Here are the gap between filled and empty levels and maximum atomic spin moment of 11 nitrogen vacancies. None of these values is taken from experiment: each comes from my own HSEsol calculation in VASP 6.6.1. The geometries come from a prior relaxation with PBEsol.

<table>
<tr><th>crystal</th><th>crystal structure</th><th>defect</th><th>gap between filled and empty levels (eV)</th><th>max. spin moment of an atom (μB)</th></tr>
<tr><td>Si3N4</td><td>P31c</td><td>N vacancy (site 2 of 4), cell of 27 atoms</td><td>0.00</td><td>0.11</td></tr>
<tr><td>GaIn3N4</td><td>P3m1</td><td>N vacancy (site 1 of 4), cell of 31 atoms</td><td>0.00</td><td>0.10</td></tr>
<tr><td>ScGaInN3</td><td>P3m1</td><td>N vacancy (next to 3 In and 3 Sc), cell of 23 atoms</td><td>0.00</td><td>0.09</td></tr>
<tr><td>Si3Ge3N8</td><td>P-6</td><td>N vacancy (next to 3 Si), cell of 27 atoms</td><td>0.00</td><td>0.10</td></tr>
<tr><td>MgTiAlInN4</td><td>P3m1</td><td>N vacancy (next to 1 Al, 1 In and 3 Mg), cell of 31 atoms</td><td>0.00</td><td>0.23</td></tr>
<tr><td>Sc2AlGaN4</td><td>P3m1</td><td>N vacancy (next to 4 Sc), cell of 31 atoms</td><td>0.53</td><td>0.12</td></tr>
<tr><td>ScAl2N3</td><td>P3m1</td><td>N vacancy (next to 1 Al and 3 Sc), cell of 23 atoms</td><td>0.56</td><td>0.14</td></tr>
<tr><td>MgSiN2</td><td>I-42d</td><td>N vacancy, cell of 31 atoms</td><td>0.75</td><td>0.13</td></tr>
<tr><td>SiGe5N8</td><td>Pm</td><td>N vacancy (site 2 of 8), cell of 27 atoms</td><td>0.99</td><td>0.22</td></tr>
<tr><td>Al2B3N5</td><td>Cm</td><td>N vacancy (site 5 of 5), cell of 29 atoms</td><td>1.00</td><td>0.14</td></tr>
<tr><td>AlBN2</td><td>P3m1</td><td>N vacancy (next to 1 B), cell of 35 atoms</td><td>1.52</td><td>0.27</td></tr>
</table>

Although the N vacancy in SiGe5N8 and the N vacancy in Al2B3N5 have nearly equal gaps between filled and empty levels, 0.99 eV and 1.00 eV, their maximum atomic spin moments of 0.22 μB and 0.14 μB are clearly different. In most cases, the crystal with the larger gap between filled and empty levels also has the larger maximum atomic spin moment. I note an exception in the N vacancy in MgSiN2 and the N vacancy in MgTiAlInN4: the N vacancy in MgSiN2 has the larger gap between filled and empty levels (0.75 eV, against 0.00 eV for the N vacancy in MgTiAlInN4), while its maximum atomic spin moment of 0.13 μB is smaller than the 0.23 μB of the N vacancy in MgTiAlInN4.